**Crystals of space group R3 that contain gold and their calculated elastic constant C44, elastic constant C13, lattice parameter a and elastic constant C33**

Below are calculated values of the elastic constant C44, elastic constant C13, lattice parameter a and elastic constant C33 for 6 crystals of space group R3 that contain gold, obtained with PET-OMat-S in UPET.

```
crystal     C44 (GPa)  C13 (GPa)   a (Å)  C33 (GPa)
MnBe3AgAu3       30.0       87.3  7.1121     191.15
MnBe3Au3Hg       20.4       81.7  7.2403     166.32
MnBe3CdAu3       24.5       74.8  7.2396     197.22
CoAuSn2          38.0       71.3  7.2111     170.42
NiAuSn2          31.6       70.9  7.3172     157.69
LiMnBe3Au3       33.9       62.8  6.9878     208.25
```

There is a general tendency for the lattice parameter a to be smaller where the elastic constant C33 is higher. MnBe3CdAu3 and MnBe3AgAu3 run against this tendency. Although the elastic constant C33 of MnBe3CdAu3 is higher, 197.22 GPa as against 191.15 GPa, its lattice parameter a (7.2396 Å) is larger than that of MnBe3AgAu3 (7.1121 Å). NiAuSn2 stands out with the largest lattice parameter a, 7.3172 Å, whereas the smallest value, 6.9878 Å, is found for LiMnBe3Au3.